**Calculated volume per atom, minimum optical phonon frequency, shear modulus and Poisson's ratio for crystals of space group C2/m that contain oxygen**

Listed here are 17 crystals of space group C2/m that contain oxygen, each with its volume per atom, minimum optical phonon frequency, shear modulus and Poisson's ratio as calculated in MACE at the MACE-MPA-0 level.

| crystal | volume per atom (Å³) | min. optical phonon at Γ (cm⁻¹) | shear modulus (GPa) | Poisson's ratio |
|---|---|---|---|---|
| Al4GeO8 | 10.2 | 157.1 | 95.4 | 0.26 |
| Ti3VO8 | 10.6 | -75.6 | 96.7 | 0.29 |
| AlGa2Cu3O6 | 11.1 | 85.3 | 59.8 | 0.32 |
| HfTi2RuO8 | 11.3 | -134.3 | 83.1 | 0.32 |
| TiZnO3 | 12.0 | 90.9 | 41.0 | 0.33 |
| Mg4ZrHfO8 | 12.1 | 77.6 | 71.0 | 0.29 |
| AlGa2Au3O6 | 12.2 | 76.1 | 53.6 | 0.33 |
| GdGa3O6 | 12.9 | 76.9 | 54.8 | 0.30 |
| Ga2In2GeO8 | 13.0 | 91.5 | 55.6 | 0.32 |
| SrRuO3 | 13.2 | -143.4 | 16.5 | 0.43 |
| Sr2HfTaO6 | 13.6 | 48.9 | 48.0 | 0.36 |
| ScTaO4 | 14.0 | 65.1 | 56.6 | 0.34 |
| Cd2Sn3O8 | 14.2 | 88.0 | 35.2 | 0.35 |
| Ca2TaBiO6 | 14.4 | -68.0 | 51.6 | 0.33 |
| TlCu7O4 | 14.9 | 32.5 | 7.9 | 0.45 |
| BaSrCuO3 | 16.2 | 69.7 | 46.5 | 0.28 |
| Y4BiAsO4 | 19.5 | 25.3 | 28.1 | 0.35 |

The volume per atom and the shear modulus broadly move in opposite directions here, with a larger volume per atom typically paired with a lower shear modulus. One exception to this is ScTaO4, which has a larger volume per atom than TiZnO3 (14.0 Å³ against 12.0 Å³), yet its shear modulus of 56.6 GPa is higher than the 41.0 GPa of TiZnO3. Likewise, Ca2TaBiO6 has a larger volume per atom than SrRuO3, with 14.4 Å³ against 13.2 Å³, and still its shear modulus of 51.6 GPa is higher than the 16.5 GPa found for SrRuO3. Of all the crystals in the table, Ti3VO8 has the highest shear modulus at 96.7 GPa, while TlCu7O4 has the lowest at 7.9 GPa. In the phonon table, frequencies are listed with a negative sign when they are imaginary, and any such entry means the structure is not stable in the form given here.